Computed maximum shift of a host atom, outward shift of the neighbours and maximum gap near the Fermi level of indium vacancies

Each row is one of 11 indium vacancies. The columns hold the maximum shift of a host atom, outward shift of the neighbours and maximum gap near the Fermi level. We calculated them in VASP 6.6.1 with PBEsol.

```
crystal	crystal structure	defect	max. shift of a host atom (Å)	mean outward shift of neighbours (Å)	max. gap near the Fermi level (eV)
Al2In2BAs5	Cm	In vacancy (site 2 of 2), cell of 29 atoms	0.523	-0.37	0.203
InCuO2	P6_3/mmc	In vacancy, cell of 31 atoms	0.289	0.20	0.238
GaIn2P3	P3m1	In vacancy (site 2 of 2), cell of 23 atoms	0.303	-0.27	0.445
GaInP2	Pm	In vacancy (site 2 of 3), cell of 23 atoms	0.387	-0.24	0.608
Al2InSb3	I-4m2	In vacancy, cell of 29 atoms	0.496	-0.47	0.637
AlGaInP3	Imm2	In vacancy, cell of 29 atoms	0.432	-0.35	1.131
AlInCu2O4	P-3m1	In vacancy, cell of 31 atoms	0.203	0.09	1.173
ScAl3In2N6	P31m	In vacancy, cell of 35 atoms	0.195	0.02	1.440
AlIn3O6	R3	In vacancy (site 3 of 3), cell of 39 atoms	0.330	0.14	1.623
ScInN2	R-3m	In vacancy, cell of 27 atoms	0.131	0.13	1.998
AlInO3	R3c	In vacancy, cell of 39 atoms	0.185	0.14	2.273
```

The In vacancy in Al2In2BAs5 has the largest maximum shift of a host atom in the table, at 0.523 Å. The In vacancy in ScInN2 has the smallest maximum shift of a host atom, at 0.131 Å. Crystals with a larger outward shift of the neighbours tend to have a smaller maximum shift of a host atom.

The tendency does not always hold. For the In vacancy in AlIn3O6 the outward shift of the neighbours is 0.14 Å, for the In vacancy in ScAl3In2N6 it is 0.02 Å. The maximum shift of a host atom of the In vacancy in AlIn3O6 is 0.330 Å, which is larger than the 0.195 Å of the In vacancy in ScAl3In2N6. Compare the In vacancy in InCuO2 with the In vacancy in ScInN2 as well. For the In vacancy in InCuO2, the outward shift of the neighbours is larger: 0.20 Å against 0.13 Å. The maximum shift of a host atom of the In vacancy in InCuO2 is larger all the same, with 0.289 Å against 0.131 Å.